Calculated surface energy and mean nearest-neighbour distance of films with (111) faces

The table below lists the calculated surface energy and mean nearest-neighbour distance of 13 films with (111) faces. All values were obtained with MACE-MPA-0 in MACE 0.3.16.

```
crystal     crystal structure    film  surface energy (J/m²)  mean nearest-neighbour distance (Å)
Li2O(111)        antifluorite  13.2 Å                    0.4                                1.998
ScIn3(111)         Cu3Au type  10.3 Å                    0.6                                3.121
Cu2O(111)               Pn-3m   9.7 Å                    0.8                                1.859
LuGa3(111)         Cu3Au type   7.3 Å                    0.9                                2.894
Cu3Ag(111)         Cu3Au type   8.6 Å                    1.0                                2.606
Al2Cu(111)       antifluorite  13.2 Å                    1.1                                2.482
Cu(111)                   fcc   4.2 Å                    1.2                                2.548
Ti2Ni(111)       antifluorite  13.5 Å                    1.4                                2.497
PdPt3(111)         Cu3Au type  11.4 Å                    1.6                                2.792
GaNi3(111)         Cu3Au type   6.1 Å                    1.7                                2.511
NbCo3(111)         Cu3Au type   8.3 Å                    2.2                                2.508
Ni(111)                   fcc   6.0 Å                    2.4                                2.461
Fe(111)                   bcc   6.5 Å                    2.7                                2.409
```

The values of the surface energy span from 0.4 J/m², found for Li2O(111), to 2.7 J/m², found for Fe(111). No clear connection between the surface energy and the mean nearest-neighbour distance emerges from these values.